**Crystals of space group R3m that contain nitrogen: mean nearest-neighbour distance, formation energy and density of states near the Fermi level**

The table holds calculated mean nearest-neighbour distance, formation energy and density of states near the Fermi level for 13 crystals of space group R3m that contain nitrogen. The method was PBEsol, and the program was Quantum ESPRESSO 7.5. The mean atomic mass is not a calculated result. It follows from the formula.

```
crystal      mean nearest-neighbour distance (Å)  mean atomic mass (u)  formation energy (eV/atom)  DOS within 0.2 eV of the Fermi level (states/eV per atom)
BSbN2                                     1.7287                    40                        0.24                                                       0.23
InBAsN                                    1.8329                    54                       −0.13                                                       0.04
Al3In2As3N2                               2.2411                    56                       −0.20                                                       0.09
NbCrCN                                    2.0819                    43                       −0.58                                                       0.41
CaScAgN2                                  2.2047                    44                       −0.61                                                       0.54
Nb3VC2N2                                  2.1541                    48                       −0.88                                                       0.49
TiMoN2                                    1.9448                    43                       −0.93                                                       0.55
Al4PN3                                    1.9465                    23                       −1.02                                                       0.13
HfVCN                                     2.1363                    64                       −1.14                                                       0.44
Hf3TiC3N                                  2.2349                    79                       −1.24                                                       0.19
Zr3VC2N2                                  2.2176                    47                       −1.26                                                       0.34
Zr2Hf2C3N                                 2.2805                    74                       −1.26                                                       0.16
ZrTi2MoN4                                 2.1352                    42                       −1.53                                                       0.47
```

- Of all the crystals, Zr2Hf2C3N has the largest mean nearest-neighbour distance. It is 2.2805 Å. At the other end stands BSbN2, with 1.7287 Å.
- There is a trend. A higher mean atomic mass tends to go with a larger mean nearest-neighbour distance.
- The trend fails for InBAsN and ZrTi2MoN4. Their mean atomic mass values are 54 u and 42 u. Their mean nearest-neighbour distance values are 1.8329 Å and 2.1352 Å. The mean nearest-neighbour distance of InBAsN is smaller, although its mean atomic mass is higher.